### Table of calculated lattice parameter a and elastic constant C44 for crystals of space group P-42m

For 14 crystals of space group P-42m, the lattice parameter a and elastic constant C44 given in the table were obtained from PET-MAD-S 1.6 calculations performed with UPET. Unlike the other columns, the mean atomic mass was obtained from the formula rather than from the calculations.

| crystal | mean atomic mass (u) | a (Å) | C44 (GPa) |
|---|---|---|---|
| Li6WSiS8 | 32 | 6.02 | 2.7 |
| MgZn2CdS4 | 49 | 5.55 | 34.7 |
| Li6WSnS8 | 38 | 6.06 | 1.3 |
| Cu2AuAsSe4 | 89 | 5.71 | 17.0 |
| In4As2PN | 82 | 5.76 | 37.4 |
| TaNbCu6Te8 | 105 | 5.96 | 17.6 |
| ScAlGa2N4 | 33 | 4.58 | 120.1 |
| Si14GeC | 30 | 5.31 | 77.2 |
| B4Sb2AsP | 49 | 4.93 | 127.3 |
| ScGa6InN8 | 43 | 4.61 | 123.9 |
| MgZn2CdSe2S2 | 61 | 5.69 | 32.9 |
| YAlGa2N4 | 39 | 4.69 | 93.7 |
| Si14GeSn | 37 | 5.53 | 62.5 |
| Si14GePb | 42 | 5.54 | 60.3 |

The lattice parameter a tends to decrease as the elastic constant C44 increases, so that crystals whose elastic constant C44 is higher mostly show a smaller lattice parameter a. This trend does not hold for every pair, however. Of In4As2PN and MgZn2CdSe2S2, In4As2PN has the higher elastic constant C44 (37.4 GPa against 32.9 GPa), yet its lattice parameter a (5.76 Å) is larger than that of MgZn2CdSe2S2 (5.69 Å).